**Poisson's ratio, longitudinal speed of sound, elastic constant C44 and transverse speed of sound of crystals of four elements: calculated values**

The Poisson's ratio, longitudinal speed of sound, elastic constant C44 and transverse speed of sound of 9 crystals of four elements were obtained from SevenNet-0 calculations performed with SevenNet 0.13.0 and are collected in the table.

| crystal | structure | Poisson's ratio | longitudinal speed of sound (km/s) | C44 (GPa) | transverse speed of sound (km/s) |
|---|---|---|---|---|---|
| HfTi3CN3 | P4mm | 0.28 | 7.91 | 103.70 | 4.35 |
| Sr3Hf2NbO9 | P4/mmm | 0.29 | 6.32 | 61.42 | 3.43 |
| Ti3Ta3Si2C4 | P3m1 | 0.32 | 6.05 | 105.54 | 3.12 |
| MgZnCdO3 | P3m1 | 0.35 | 6.04 | 45.15 | 2.89 |
| Ba2Nb3PbO9 | P4/mmm | 0.33 | 5.96 | 47.79 | 3.03 |
| SrHf2PbO6 | P4/mmm | 0.28 | 5.71 | 71.32 | 3.17 |
| TiTaNb2Co8 | P3m1 | 0.40 | 5.37 | 34.27 | 2.23 |
| K2LiAlF6 | Fm-3m | 0.28 | 5.31 | 39.11 | 2.93 |
| Al2In2BiAs3 | R3m | 0.35 | 3.59 | 14.90 | 1.73 |

A higher transverse speed of sound is, in most cases, accompanied by a lower Poisson's ratio. Sr3Hf2NbO9 goes against this: its transverse speed of sound is higher than that of K2LiAlF6 (3.43 km/s against 2.93 km/s), yet its Poisson's ratio is higher (0.29 against 0.28). A mean Poisson's ratio of 0.28 is obtained for the 3 crystals that contain hafnium, compared with 0.34 for the rest.